# Comparing maximum gap near the Fermi level and distance to the site's neighbours among silicon-doped crystals

The table below lists the maximum gap near the Fermi level and distance to the site's neighbours of 11 silicon-doped crystals. All values were calculated with PBE in Quantum ESPRESSO 7.5.

```
crystal	crystal structure	defect	max. gap near the Fermi level (eV)	mean distance to neighbours (Å)
ZrHfGe2O8	I-4	Si-doped, cell of 24 atoms	3.971	1.6802
AlInCdO4	R3m	Si-doped, cell of 28 atoms	0.878	1.7824
Al3InO6	R3	Si-doped, cell of 40 atoms	3.237	1.8453
NaAlO2	R-3m	Si-doped, +1.2% biaxial strain in the (0001) plane, cell of 28 atoms	4.063	1.8743
AlInCu2O4	P-3m1	Si-doped, cell of 32 atoms	0.549	1.8910
GaInN2	R-3m	Si-doped, cell of 28 atoms	0.490	1.9816
Sc3AlN4	R-3m	Si-doped, cell of 32 atoms	0.235	2.0438
AlB2SbP2	P3m1	Si-doped, cell of 24 atoms	0.321	2.0552
AlAs	zinc blende	Si-doped, cell of 32 atoms	1.320	2.4559
ScNiSb	half-Heusler	Si-doped, cell of 24 atoms	0.275	2.5531
BaCd2P2	P-3m1	Si-doped, cell of 30 atoms	0.474	2.6869
```

- In most cases, a crystal whose distance to the site's neighbours is larger has a maximum gap near the Fermi level that is smaller.
- The trend does not hold for Si-doped AlAs and Si-doped GaInN2. Although the distance to the site's neighbours of Si-doped AlAs is larger (2.4559 Å compared with 1.9816 Å), its maximum gap near the Fermi level of 1.320 eV is larger than the 0.490 eV of Si-doped GaInN2.
- For Si-doped NaAlO2 the distance to the site's neighbours is 1.8743 Å and for Si-doped AlInCu2O4 it is 1.8910 Å, almost the same value. The maximum gap near the Fermi level, on the other hand, is 4.063 eV for Si-doped NaAlO2 and 0.549 eV for Si-doped AlInCu2O4.
- It is useful to divide the table into two groups. For the 5 crystals that contain oxygen, the mean distance to the site's neighbours is 1.8146 Å. For the other crystals it is 2.2961 Å.